# Table of volume per atom and band gap for crystals of space group Cmmm that contain indium

8 crystals of space group Cmmm that contain indium. Columns: volume per atom and band gap. Values calculated with LDA, run in CP2K. The mean atomic mass column comes from the formula, not from the calculations.

```
crystal	volume per atom (Å³)	mean atomic mass (u)	band gap (eV)
Sc2AlInN4	10.59	36.0	0.8
VInO4	11.00	38.3	0.6
Y2Sc5InN8	11.90	39.3	0.3
Sc2GaInN4	10.93	41.3	0.6
InMoO4	11.84	45.8	0.0
AlIn3N4	11.41	53.4	0.5
AlIn	21.08	70.9	0.0
GaIn2	22.44	99.8	0.0
```

Where the volume per atom is larger, the band gap is mostly smaller. Exception: Y2Sc5InN8 has the larger volume per atom (11.90 Å³ vs 11.84 Å³ for InMoO4), but its band gap is larger (0.3 eV vs 0.0 eV).

With LDA, band gaps are typically underestimated relative to measurement. Expect densities slightly above measured values, since LDA usually gives slightly smaller volumes.